Here we report the elastic constant C11, elastic constant C44 and formation energy for 17 crystals of space group I-4m2, all calculated with PET-MAD-S 1.6 using UPET 0.3.1.

```
crystal      C11 (GPa)  C44 (GPa)  formation energy (eV/atom)
GaB2P3          273.36      127.6                       −0.33
Ga2InB2N5       430.75      126.6                       −0.40
GaIn2N3         267.89      100.2                       −0.26
TiCuAgRu        220.72       87.0                       −0.11
Be5TeS4         167.38       73.0                       −1.03
Zn3Be2SeS4      145.84       58.1                       −1.04
AlIn2P3         123.85       48.2                       −0.48
AlIn2As3        105.93       40.5                       −0.45
AlIn4As3P2      108.00       39.6                       −0.42
MgZn2SeS2       111.31       38.4                       −1.18
In2CuPS2        118.49       37.1                       −0.55
Mg2Zn3SeS4      110.53       34.6                       −1.23
AlIn2Sb3         80.54       30.1                       −0.24
Sn4Pb            62.53       21.8                        0.05
MgHg4Te3Se2      63.68       20.0                       −0.46
Hg3SeS2          73.42       19.6                       −0.23
TiBN2Cl         140.36        0.4                       −1.03
```

Ga2InB2N5 has the highest elastic constant C11 in the table, at 430.75 GPa, and Sn4Pb has the lowest, at 62.53 GPa. The data show a tendency for the elastic constant C11 to follow the elastic constant C44, so crystals with a higher elastic constant C44 mostly show a higher elastic constant C11. AlIn2As3 and TiBN2Cl run against this tendency: AlIn2As3 has the higher elastic constant C44 (40.5 GPa against 0.4 GPa), yet its elastic constant C11 is lower (105.93 GPa against 140.36 GPa).

Calculations of this kind cannot tell whether every crystal here can be made. Some of them exist only on paper.